Using PBEsol in Quantum ESPRESSO, we computed the work function and density of states near the Fermi level of 17 films that contain carbon. The table summarizes these results.

```
crystal         crystal structure                     film  work function (eV)  DOS within 0.2 eV of the Fermi level (states/eV per atom)
HfTa2C3(010)                 Immm                    9.0 Å               3.506                                                      0.186
HfTiNbC3(110)                I4mm                    8.9 Å               3.948                                                      0.234
Ti2NbC3(001)                    –  13 Å, Nb at the surface               3.645                                                      0.235
NbSi2C3(11-20)               P3m1                    7.9 Å               4.234                                                      0.252
Hf5TiC6(100)                 C2/m                    9.7 Å               3.493                                                      0.304
Ta2NbC3(001)               I4/mmm                    6.7 Å               3.673                                                      0.384
Zr2CO(110)                 P4/mmm                    4.6 Å               2.602                                                      0.472
Nb2AlC(11-20)            P6_3/mmc                    4.6 Å               3.705                                                      0.489
LiB2C4(010)                  Amm2                    3.9 Å               5.246                                                      0.491
Al2CS(11-20)                  R3m                    3.4 Å               4.703                                                      0.500
VWC2(001)                       –    8 Å, W at the surface               4.492                                                      0.554
VW2CN2(010)                  Amm2                    5.7 Å               4.513                                                      0.609
TiTaC2(10-10)                R-3m                    4.5 Å               4.360                                                      0.714
V2AlC(11-20)             P6_3/mmc                    7.2 Å               3.852                                                      0.738
Y2C(11-20)                   R-3m                   10.7 Å               2.771                                                      0.826
Ta5NbC3N3(010)               Amm2                    4.5 Å               4.532                                                      0.901
ZrTi2C(11-20)            P6_3/mmc                    6.1 Å               3.283                                                      1.186
```

At 1.186 states/eV per atom, ZrTi2C(11-20) shows the highest density of states near the Fermi level of the set. HfTa2C3(010) shows the lowest, with 0.186 states/eV per atom. The table gives no clear link between the work function and the density of states near the Fermi level.